Crystals that contain tantalum: formation energy, mean nearest-neighbour distance, density and density of states near the Fermi level

For 16 crystals that contain tantalum, we calculated the formation energy, mean nearest-neighbour distance, density and density of states near the Fermi level. The calculations used PBE and were carried out in VASP.

```
crystal,structure,formation energy (eV/atom),mean nearest-neighbour distance (Å),density (g/cm³),DOS within 0.2 eV of the Fermi level (states/eV per atom)
TaNbPt6,P4/mmm,-0.5303,2.8184,18.8,1.30
ZrTaB2,R-3m,-0.5544,2.3452,9.2,0.36
Zr5TaC4,P3m1,-0.6770,2.2519,7.3,0.54
Ta2Mo2CN3,P3m1,-0.6282,2.2015,11.8,0.31
HfTa3C4,C2/m,-0.7633,2.2428,13.9,0.30
TaRu3C4,Cmmm,0.5005,2.1608,10.7,0.65
TiTaMo2,Heusler,-0.1122,2.7719,10.7,1.22
TaNbV3Mn,R3m,-0.2038,2.6103,9.1,0.50
Ta2V3CN4,P3m1,-0.9262,2.1204,9.9,0.38
HfTaW4,F-43m,-0.0708,2.8236,16.9,0.46
MgTaOs2C4,P4mm,0.4915,1.7653,10.9,0.30
Ta2AlGe,Immm,-0.1309,2.7083,11.3,0.48
MgTaO3,cubic perovskite,-2.2449,2.1655,6.6,0.31
TiTa2C3,P-3m1,-0.7644,2.2119,11.3,0.31
TaAlW4Mo2,P4/mmm,0.0580,2.7531,14.6,0.77
Ta2MoCN2,Amm2,-0.7607,2.0673,12.0,0.18
```

The density of states near the Fermi level is highest for TaNbPt6 (1.30 states/eV per atom) and lowest for Ta2MoCN2 (0.18 states/eV per atom). In most cases, the crystals with the larger mean nearest-neighbour distance also show the higher density of states near the Fermi level. The tendency does not hold for ZrTaB2 and TaRu3C4. Of the two, ZrTaB2 has the larger mean nearest-neighbour distance, at 2.3452 Å compared with 2.1608 Å. But its density of states near the Fermi level of 0.36 states/eV per atom is lower than the 0.65 states/eV per atom of TaRu3C4. A similar case involves HfTa3C4 and Ta2V3CN4. Here HfTa3C4 has the larger mean nearest-neighbour distance of the two, 2.2428 Å compared with 2.1204 Å. But its density of states near the Fermi level, 0.30 states/eV per atom, is lower than the 0.38 states/eV per atom found for Ta2V3CN4. The mean density of states near the Fermi level comes to 0.37 states/eV per atom for the 8 crystals that contain carbon. It comes to 0.68 states/eV per atom for all the others.